## A table of density of states near the Fermi level, distance to the site's neighbours, change in volume per atom and maximum atomic spin moment for point defects in crystals that contain palladium

Below are the density of states near the Fermi level, distance to the site's neighbours, change in volume per atom and maximum atomic spin moment of 11 point defects in crystals that contain palladium. Each value comes from a PBE calculation carried out in VASP.

| crystal | crystal structure | defect | DOS within 0.4 eV of the Fermi level (states/eV per atom) | mean distance to neighbours (Å) | change in volume (%) | max. spin moment of an atom (μB) |
|---|---|---|---|---|---|---|
| Ni3Pd | Cu3Au type | 16.7% Au | 1.49 | 2.64 | 7.7 | 0.8 |
| Co2Pd | CdI2 type | 5.56% Zn | 1.07 | 2.65 | 0.9 | 1.8 |
| Fe4PdPt3 | Cmmm | 8.33% Ni | 0.77 | 2.65 | -1.0 | 2.9 |
| MnPd | CsCl type | Co-doped, cell of 32 atoms | 0.69 | 2.66 | -0.8 | 3.9 |
| Fe6PdPt | P4/mmm | Ag-doped, cell of 32 atoms | 1.07 | 2.66 | 0.3 | 2.7 |
| Fe2Ni3PdRu2 | P4mm | 16.7% Ag | 1.25 | 2.69 | 3.3 | 2.9 |
| Mn2Ni3Pd3 | P-4m2 | Ti-doped, cell of 32 atoms | 0.86 | 2.69 | 0.1 | 3.8 |
| Fe3Ni4Pd2Pt3 | Pmm2 | 25% Mn | 0.97 | 2.70 | 1.7 | 3.5 |
| Fe2Ni2PdPt3 | Cmmm | 16.7% Au | 0.98 | 2.72 | 1.0 | 3.2 |
| FeNiPdPt | Pmmm | 12.5% Ge | 0.96 | 2.73 | 0.9 | 3.2 |
| FePd | R-3m | 6.25% Mn | 0.98 | 2.74 | 0.3 | 3.6 |

The density of states near the Fermi level and the maximum atomic spin moment largely run against each other: a higher density of states near the Fermi level usually comes with a smaller maximum atomic spin moment. FePd with 6.25% Mn and Fe4PdPt3 with 8.33% Ni provide a counterexample. The density of states near the Fermi level of FePd with 6.25% Mn is higher (0.98 states/eV per atom against 0.77 states/eV per atom), but the maximum atomic spin moment of FePd with 6.25% Mn is larger (3.6 μB against 2.9 μB). At 3.9 μB, the maximum atomic spin moment of Co-doped MnPd is the largest in the table. At the other end stands Ni3Pd with 16.7% Au, whose maximum atomic spin moment of 0.8 μB is the smallest.